### Worked example with crystals of two elements and their effective electron mass and band gap

Each row of the table below is one of 8 crystals of two elements. The columns give the effective electron mass and band gap, which we calculated with LDA in Quantum ESPRESSO. Before these calculations, the crystal structures had been relaxed with PBEsol.

| crystal | structure | electron mass (mₑ) | band gap (eV) |
|---|---|---|---|
| HfO2 | I4_1/amd | 0.6 | 4.44 |
| Si3N4 | I-43d | 0.6 | 3.92 |
| LiO | P6_3/mmc | 0.9 | 2.12 |
| PtN2 | Pa-3 | 0.8 | 1.66 |
| AlP | Pa-3 | 0.2 | 0.99 |
| GeC5 | P3m1 | 0.5 | 0.92 |
| SnC | zinc blende | 0.1 | 0.85 |
| CdS | zinc blende | 0.1 | 0.83 |

When we sorted the crystals by effective electron mass, the band gap mostly rose along with it: where the effective electron mass was larger, the band gap was usually larger too. Not all crystals followed this. Compared with HfO2, LiO had a larger effective electron mass, 0.9 mₑ against 0.6 mₑ, and still a smaller band gap, 2.12 eV against 4.44 eV. The band gaps we obtained with LDA are likely to be smaller than measured band gaps, since this is usually the case for LDA.